**Computed minimum optical phonon frequency and longitudinal speed of sound for crystals of space group C2**

Calculations with SevenNet-0+D3(BJ), carried out in SevenNet 0.13.0, provide the minimum optical phonon frequency and longitudinal speed of sound of the 6 crystals of space group C2 listed below.

```
crystal,min. optical phonon at Γ (cm⁻¹),longitudinal speed of sound (km/s)
LuScSi2O7,114.66,6.956
Al3Ga4As7,73.20,4.854
K2GePbO4,52.91,3.309
Ga2In3Sb5,45.83,3.223
Zn6Te5Se,45.37,3.494
ZnHg2Se3,30.02,2.446
```

The highest longitudinal speed of sound in the table belongs to LuScSi2O7 (6.956 km/s). The lowest belongs to ZnHg2Se3 (2.446 km/s). The data indicate that minimum optical phonon frequency and longitudinal speed of sound tend to increase together. A higher minimum optical phonon frequency is mostly accompanied by a higher longitudinal speed of sound. This does not hold for K2GePbO4 and Zn6Te5Se. The minimum optical phonon frequency is 52.91 cm⁻¹ for K2GePbO4 and 45.37 cm⁻¹ for Zn6Te5Se, whereas the longitudinal speed of sound is 3.309 km/s for K2GePbO4 and 3.494 km/s for Zn6Te5Se, so that the longitudinal speed of sound of K2GePbO4 is lower.